Electron affinity, minimum direct gap and ionisation energy of films with (001) faces that contain oxygen

We ran HSEsol in VASP on 11 films with (001) faces that contain oxygen. What came out is the electron affinity, minimum direct gap and ionisation energy you see in the table. The structures weren't relaxed with the same method. That was done beforehand with PBE.

```
crystal         crystal structure                     film  electron affinity (eV)  minimum direct gap (eV)  ionisation energy (eV)
Sr3Ca2O5(001)                   –  13 Å, Ca at the surface                    1.27                    4.139                    5.32
MgO(001)                rock salt                    8.5 Å                    1.50                    4.931                    6.43
HfO2(001)                  rutile                    6.4 Å                    1.98                    5.688                    7.64
ZrTiO4(001)                  P2/c                   10.3 Å                    3.50                    3.777                    7.27
SiGeO4(001)                P2_1/c                    4.7 Å                    3.50                    5.992                    9.49
TiO2(001)                P4_2/mnm                    7.4 Å                    3.71                    3.073                    6.72
Si5Se2O8(001)                   –   9 Å, Se at the surface                    3.75                    3.543                    7.24
SiO2(001)                P4_12_12                    7.1 Å                    4.15                    5.250                    9.39
MgGeO3(001)                  C2/c                   10.3 Å                    4.17                    3.774                    7.92
BaMgAg2O4(001)                  –   9 Å, Mg at the surface                    4.42                    1.891                    6.32
SnO2(001)                  rutile                    6.5 Å                    6.05                    2.225                    8.27
```

Put the minimum direct gap next to the electron affinity. Mostly, when one goes up, the other goes down. The trend isn't perfect. Compare SiGeO4(001) with Sr3Ca2O5(001). Minimum direct gap: 5.992 eV and 4.139 eV. Electron affinity: 3.50 eV and 1.27 eV. So SiGeO4(001) has the larger minimum direct gap, but its electron affinity is larger. Mean minimum direct gap: 4.928 eV for the 3 crystals that contain silicon, 3.687 eV for the others.